The table below lists Poisson's ratio, Young's modulus and effective electron mass for 9 crystals that contain potassium, calculated with PBE in VASP 6.6.1.

```
crystal	structure	Poisson's ratio	Young's modulus (GPa)	electron mass (mₑ)
KNaSb2O6	R3	0.2299	70.08	0.42
KBiO2	R-3m	0.2670	94.18	0.35
K2NaYF6	Fm-3m	0.2780	47.08	0.56
RbKSr2Cl6	Cmmm	0.3060	23.72	0.45
CsK3Ag2Bi2	Pm	0.3118	15.86	0.17
Cs3KAg2Bi2	Pm	0.3246	13.02	0.18
KAgGeF6	F-43m	0.3824	26.51	0.51
KAgSnF6	F-43m	0.3936	22.49	0.52
KNbAg2S4	I-42m	0.4023	18.75	0.47
```

Of all entries, KNbAg2S4 has the highest Poisson's ratio, at 0.4023. KNaSb2O6 has the lowest, at 0.2299. There is an inverse tendency between Young's modulus and Poisson's ratio. Where the Young's modulus is higher, the Poisson's ratio is mostly lower. KAgGeF6 goes against this: its Young's modulus is higher than that of CsK3Ag2Bi2 (26.51 GPa against 15.86 GPa), yet its Poisson's ratio is higher (0.3824 against 0.3118).